We calculated the mean nearest-neighbour distance and density of 17 crystals of space group R3m with MACE-MPA-0 in MACE, and the table summarizes the results. No calculation was needed for the mean atomic mass, since it follows from the formula.

\begin{tabular}{lrrr}
\hline
crystal & mean nearest-neighbour distance (Å) & density (g/cm³) & mean atomic mass (u) \\
\hline
Si7C & 2.201 & 2.40 & 26 \\
Ca3AsPO8 & 1.787 & 3.62 & 27 \\
Sc2O3 & 2.069 & 3.64 & 28 \\
Al8P7N & 2.286 & 2.39 & 28 \\
HfSi3O8 & 1.644 & 2.70 & 33 \\
NaLaSeO & 2.638 & 4.82 & 64 \\
ZrTiPb2O6 & 2.069 & 7.67 & 65 \\
PbZrO3 & 2.134 & 7.50 & 69 \\
TiNb2Co7Mo3 & 2.487 & 9.11 & 72 \\
Zr2HfTiSe8 & 2.687 & 6.67 & 87 \\
In4CdAs4O & 2.525 & 5.43 & 89 \\
Si5Pb3 & 2.517 & 5.67 & 95 \\
Al2BiSb & 2.711 & 5.08 & 96 \\
HfTaCN & 2.223 & 14.05 & 96 \\
Re4As6S3 & 2.413 & 8.50 & 99 \\
Tl3AsS3 & 2.618 & 6.48 & 112 \\
CdPb3Te2Se2 & 3.084 & 7.68 & 143 \\
\hline
\end{tabular}

The mean atomic mass and the mean nearest-neighbour distance tend to go together in this table: a higher mean atomic mass usually comes with a larger mean nearest-neighbour distance. HfTaCN and NaLaSeO go against this trend. HfTaCN has the higher mean atomic mass of the two (96 u against 64 u), yet its mean nearest-neighbour distance (2.223 Å) is smaller than that of NaLaSeO (2.638 Å). The mean nearest-neighbour distance is largest for CdPb3Te2Se2 (3.084 Å) and smallest for HfSi3O8 (1.644 Å).